**Debye temperature and volume per atom of crystals of space group Pm-3m from calculation**

We calculated the Debye temperature and volume per atom of 13 crystals of space group Pm-3m with PET-OMAD-S in UPET, and the table collects the results.

| crystal | elastic Debye temperature (K) | volume per atom (Å³) |
|---|---|---|
| SrSn3Te4 | 194.5 | 32.5 |
| La4SbP3 | 194.1 | 28.8 |
| CaPb3Se4 | 197.7 | 27.8 |
| Li4I3Br | 219.2 | 24.3 |
| Na4HCl3 | 338.9 | 20.9 |
| LaSc3P4 | 385.9 | 20.6 |
| Si4Ge3Sn | 332.1 | 18.5 |
| Sc3GaC | 557.6 | 17.4 |
| Na4H3Cl | 413.1 | 17.4 |
| Li4HCl3 | 478.5 | 15.0 |
| Ni3IrSi8 | 430.3 | 13.6 |
| Al4PN3 | 930.6 | 10.4 |
| Ti3TaC4 | 726.1 | 10.2 |

Crystals with a larger volume per atom mostly have a lower Debye temperature. The tendency does not hold for Sc3GaC and Ni3IrSi8. Although Sc3GaC has the larger volume per atom, 17.4 Å³ compared with 13.6 Å³, its Debye temperature of 557.6 K is higher than the 430.3 K of Ni3IrSi8.